This memo reports maximum atomic spin moment, formation energy and mean nearest-neighbour distance for 10 crystals that contain molybdenum. All values come from PBE calculations in VASP 6.6.1.

| crystal | structure | max. spin moment of an atom (μB) | formation energy (eV/atom) | mean nearest-neighbour distance (Å) |
|---|---|---|---|---|
| CoNiMo | I4mm | 1.0 | 0.06 | 2.53 |
| CoIrW5Mo | Pmm2 | 0.9 | 0.06 | 2.54 |
| CrNi6Mo | Pmm2 | 1.8 | -0.05 | 2.49 |
| TaCo4Mo | F-43m | 0.4 | -0.09 | 2.49 |
| TaCo6Mo | P4/mmm | 0.3 | -0.13 | 2.52 |
| PtMoSe4 | Cmmm | 0.7 | -0.14 | 2.52 |
| Ti4W3MoC4N4 | P3m1 | 0.6 | -0.68 | 2.17 |
| Cr2MoO9 | P-3m1 | 0.1 | -1.46 | 1.82 |
| ZrHfMo2O8 | C222 | 1.6 | -2.57 | 2.04 |
| Ba2VMoO6 | P4/mmm | 1.0 | -2.57 | 2.17 |

A larger mean nearest-neighbour distance usually goes with a higher formation energy in this set. Compare TaCo6Mo and CrNi6Mo. The mean nearest-neighbour distance of TaCo6Mo is larger, 2.52 Å against 2.49 Å, yet its formation energy of -0.13 eV/atom is lower than the -0.05 eV/atom of CrNi6Mo. CoIrW5Mo tops the table in mean nearest-neighbour distance with 2.54 Å. Cr2MoO9 sits at the bottom with 1.82 Å.